This section collects formation energy and band gap for 9 crystals of space group P6_3/mmc that contain oxygen. The values are results of PBEsol calculations carried out with SIESTA 5.4.2. Only the mean atomic mass is not a calculated quantity here. It is fixed by the formula. With PBEsol, calculated band gaps tend to be smaller than the measured values.

```
crystal	formation energy (eV/atom)	band gap (eV)	mean atomic mass (u)
CuScO2	-2.4779	2.4	35.1
LiO	-1.5427	2.0	11.5
LiTaO2	-2.5735	1.9	55.0
ScAuO2	-2.3297	1.8	68.5
BaTiO3	-3.3509	1.7	46.6
NaTaO2	-2.4028	1.4	59.0
KTaO2	-2.3025	1.0	63.0
BaTaO3	-3.0372	0.0	73.3
TlCuO2	-0.5761	0.0	75.0
```

- Each step down the group in the series LiTaO2 1.9 eV, NaTaO2 1.4 eV, KTaO2 1.0 eV brings a lower value of the band gap.
- The band gap and the mean atomic mass tend to move in opposite directions: a larger band gap usually comes with a lower mean atomic mass.
- Not every pair follows the rule. For ScAuO2 the band gap is 1.8 eV and for NaTaO2 it is 1.4 eV, yet the mean atomic mass of ScAuO2 (68.5 u) is higher than that of NaTaO2 (59.0 u).